# Crystals of space group P-6m2: net spin moment per atom and mean nearest-neighbour distance

We consider 7 crystals of space group P-6m2. Their net spin moment per atom and mean nearest-neighbour distance, given in the table, are results of rev-vdW-DF2 calculations carried out in VASP.

| crystal | net moment per atom (μB) | mean nearest-neighbour distance (Å) |
|---|---|---|
| CrWTe4 | 0.334 | 2.7122 |
| RuAsBr | 0.551 | 2.5973 |
| CrPCl | 0.767 | 2.3992 |
| TiMoTe2S2 | 0.035 | 2.6096 |
| TaFeSe4 | 0.253 | 2.5097 |
| VMoP2I2 | 0.352 | 2.5465 |
| VMoP2F2 | 0.109 | 2.3534 |

For these crystals, knowing the mean nearest-neighbour distance tells us little about the net spin moment per atom. The crystals RuAsBr and TiMoTe2S2 have nearly the same mean nearest-neighbour distance (2.5973 Å and 2.6096 Å) but clearly different net spin moments per atom (0.551 μB and 0.035 μB). The largest mean nearest-neighbour distance in the table belongs to CrWTe4 (2.7122 Å), the smallest to VMoP2F2 (2.3534 Å).